In the table, calculated values of the mean nearest-neighbour distance and formation energy are given for 14 crystals of space group I4/mmm. The calculations were performed with VASP 6.6.1 at the PBEsol level. The column for the mean atomic mass is given by the formula and does not depend on the calculations.

| crystal | mean nearest-neighbour distance (Å) | mean atomic mass (u) | formation energy (eV/atom) |
|---|---|---|---|
| Cs2AuBr4 | 2.9255 | 112 | -1.236 |
| AuSn3 | 3.1892 | 138 | 0.007 |
| Y2CuS4 | 2.4441 | 53 | -1.375 |
| Al6Co | 2.6401 | 32 | -0.177 |
| Sr3Ga2S6 | 2.4982 | 54 | -1.394 |
| Zr2Hf2CN3 | 2.2651 | 74 | -1.756 |
| LuMn4Al8 | 2.5494 | 47 | -0.356 |
| SrTa2Ag2Te7 | 2.8199 | 130 | -0.165 |
| NiSi2 | 2.3115 | 38 | -0.077 |
| ZrHf4N5 | 2.2423 | 88 | -1.976 |
| MgGa2O4 | 1.8100 | 33 | -1.449 |
| Y2NiO4 | 2.0749 | 43 | -2.825 |
| Mn3Ga2Co6Si | 2.4116 | 57 | -0.341 |
| Ga4Ni | 2.4158 | 68 | -0.182 |

Among the crystals listed, the mean nearest-neighbour distance is largest for AuSn3, at 3.1892 Å, and smallest for MgGa2O4, at 1.8100 Å. Crystals with a larger mean nearest-neighbour distance tend to have a higher formation energy as well. A departure from this tendency is seen for Cs2AuBr4 and NiSi2. Although the mean nearest-neighbour distance of Cs2AuBr4 (2.9255 Å) is larger than that of NiSi2 (2.3115 Å), its formation energy is lower, at -1.236 eV/atom against -0.077 eV/atom. Although Y2CuS4 and Ga4Ni have almost equal mean nearest-neighbour distances (2.4441 Å and 2.4158 Å), a clear difference in the formation energy is found, with -1.375 eV/atom against -0.182 eV/atom.